### Band gap, density and volume per atom of crystals of space group Pm-3m

For 10 crystals of space group Pm-3m, the band gap, density and volume per atom were calculated with PBE+D3(BJ) using SIESTA, and the results are collected in the table below. Unlike the other columns, the mean atomic mass is taken from the formula rather than from the calculations.

```json
[
  {"crystal": "MgCd3O4", "mean atomic mass (u)": 53, "band gap (eV)": 0.000, "density (g/cm³)": 7.001, "volume per atom (Å³)": 12.6},
  {"crystal": "Sr3PbO", "mean atomic mass (u)": 97, "band gap (eV)": 0.000, "density (g/cm³)": 5.937, "volume per atom (Å³)": 27.2},
  {"crystal": "Sr3SnO", "mean atomic mass (u)": 80, "band gap (eV)": 0.000, "density (g/cm³)": 4.927, "volume per atom (Å³)": 26.8},
  {"crystal": "Mg3CdO4", "mean atomic mass (u)": 31, "band gap (eV)": 1.127, "density (g/cm³)": 4.794, "volume per atom (Å³)": 10.8},
  {"crystal": "Mg3ZnO4", "mean atomic mass (u)": 25, "band gap (eV)": 2.349, "density (g/cm³)": 4.385, "volume per atom (Å³)": 9.6},
  {"crystal": "NaLi3Br4", "mean atomic mass (u)": 45, "band gap (eV)": 4.886, "density (g/cm³)": 3.515, "volume per atom (Å³)": 21.5},
  {"crystal": "Na3LiBr4", "mean atomic mass (u)": 49, "band gap (eV)": 4.473, "density (g/cm³)": 3.353, "volume per atom (Å³)": 24.5},
  {"crystal": "K4I3F", "mean atomic mass (u)": 70, "band gap (eV)": 3.882, "density (g/cm³)": 2.939, "volume per atom (Å³)": 39.3},
  {"crystal": "K4IF3", "mean atomic mass (u)": 43, "band gap (eV)": 4.596, "density (g/cm³)": 2.491, "volume per atom (Å³)": 28.4},
  {"crystal": "KNa3H4", "mean atomic mass (u)": 14, "band gap (eV)": 2.939, "density (g/cm³)": 1.474, "volume per atom (Å³)": 15.8}
]
```

The 5 crystals that contain oxygen have a mean band gap of 0.695 eV, against 4.155 eV for the rest. There is a general tendency for the density to be lower where the band gap is larger, although the pattern is not strict. An exception is NaLi3Br4 compared with KNa3H4: although the band gap of NaLi3Br4 is larger (4.886 eV against 2.939 eV), its density is higher (3.515 g/cm³ against 1.474 g/cm³).